Sheets that contain hafnium: mean nearest-neighbour distance and electron affinity

I calculated the mean nearest-neighbour distance and electron affinity of 11 sheets that contain hafnium with PBE+D3(BJ) in VASP, and the results are in the table below.

| crystal | form | mean nearest-neighbour distance (Å) | electron affinity (eV) |
|---|---|---|---|
| Hf2TiSe6 | single layer | 2.6102 | 5.20 |
| ZrHf2Se3S3 | 2 layers | 2.5798 | 5.16 |
| Zr2Hf2Se3S5 | single layer | 2.5760 | 5.24 |
| ZrHfSeS3 | single layer | 2.5631 | 5.18 |
| Hf3Se2S4 | 2 layers | 2.5584 | 5.12 |
| ZrHfS4 | single layer | 2.5441 | 5.26 |
| Zr2Hf3S10 | 2 layers | 2.5424 | 5.30 |
| ZrHf2S6 | 2 layers | 2.5396 | 5.27 |
| Hf4TiS10 | 2 layers | 2.4978 | 5.58 |
| HfPtS4 | 2 layers | 2.4259 | 5.10 |
| HfS3 | single layer | 2.3337 | 4.83 |

I don't see a clear connection between the mean nearest-neighbour distance and the electron affinity in these results. The mean nearest-neighbour distance ranges from 2.3337 Å for HfS3 to 2.6102 Å for Hf2TiSe6.